The table below lists the elastic constant C44 and shear modulus of 7 crystals that contain copper, all calculated with PBE in VASP.

```
crystal   structure  C44 (GPa)  shear modulus (GPa)
V6NiCu         Pm-3       69.9                88.24
CuRu      CsCl type      168.8                63.84
CeCuGeH       P-3m1       69.3                61.38
AlCu2Ru       F-43m      106.1                54.05
CeCuSnH       P-3m1       60.4                46.40
Cu3Ge    Cu3Au type       49.0                41.00
NbCu      NiAs type       63.1                27.54
```

On the whole, the elastic constant C44 rises with the shear modulus. V6NiCu and CuRu run against this pattern. V6NiCu has the higher shear modulus (88.24 GPa vs. 63.84 GPa), and still its elastic constant C44, 69.9 GPa, is lower than the 168.8 GPa found for CuRu. V6NiCu has the highest shear modulus in the table, at 88.24 GPa, and NbCu has the lowest shear modulus, at 27.54 GPa.